**Crystals of three elements: formation energy and density**

Let us work through a set of 13 crystals of three elements. Their formation energy and density were calculated with the unnamed plane-wave code at the r2SCAN level and are listed below.

\begin{tabular}{lrrr}
\hline
crystal & structure & formation energy (eV/atom) & density (g/cm³) \\
\hline
Na2PdH2 & I4/mmm & -0.320 & 3.6 \\
Mg5CdTe6 & Pm & -0.977 & 4.1 \\
Mg6Te5Se & C2/m & -1.052 & 4.7 \\
In7Sb4As3 & Cm & -0.290 & 5.6 \\
MgGa3Pt & I4mm & -0.435 & 8.1 \\
CoNiAs2 & P-3m1 & -0.236 & 8.1 \\
Nb6CoRh & P-4m2 & -0.165 & 9.0 \\
CuAg5Sn2 & Pm & 0.055 & 9.7 \\
ZrTaC2 & P-3m1 & -0.908 & 10.2 \\
TiWGe & C2/m & -0.190 & 10.4 \\
ZrTa3C4 & R-3m & -0.846 & 12.3 \\
HfWSi & Ima2 & -0.442 & 13.3 \\
HfW5N6 & P-31m & -0.467 & 15.9 \\
\hline
\end{tabular}

Plotting formation energy against density for this table would show a scatter without a clear trend.